Results for films that contain palladium: work function and surface energy

The following table gives the work function and surface energy of 9 films that contain palladium. Every value in it was calculated with PBEsol in VASP.

```
crystal,crystal structure,film,work function (eV),surface energy (J/m²)
Ag3Pd(11-20),P-6m2,8.4 Å,4.42,1.35
PdPtSi(010),Amm2,3.7 Å,4.91,2.00
AuPd2(001),Cmcm,7.9 Å,5.36,1.71
PdPtBiSb(11-20),P3m1,8.4 Å,4.38,0.76
NiPd(001),C2/m,8.6 Å,4.99,2.07
Lu2InPd2(100),P4/mbm,7.5 Å,3.46,1.48
PdPt4(100),C2/m,4.0 Å,5.74,2.19
CuPd(110),CsCl type,6.3 Å,5.17,1.76
PdPt(110),P4/mmm,9.7 Å,5.46,2.09
```

If we sort the table by surface energy, PdPtBiSb(11-20) comes at one end with 0.76 J/m² and PdPt4(100) at the other with 2.19 J/m². On the whole, crystals with a higher surface energy also have a larger work function, though the rule is not strict. I would point to PdPtSi(010) and AuPd2(001) as a case that goes against this. Although PdPtSi(010) has the higher surface energy (2.00 J/m², compared with 1.71 J/m²), its work function (4.91 eV) is smaller than that of AuPd2(001) (5.36 eV).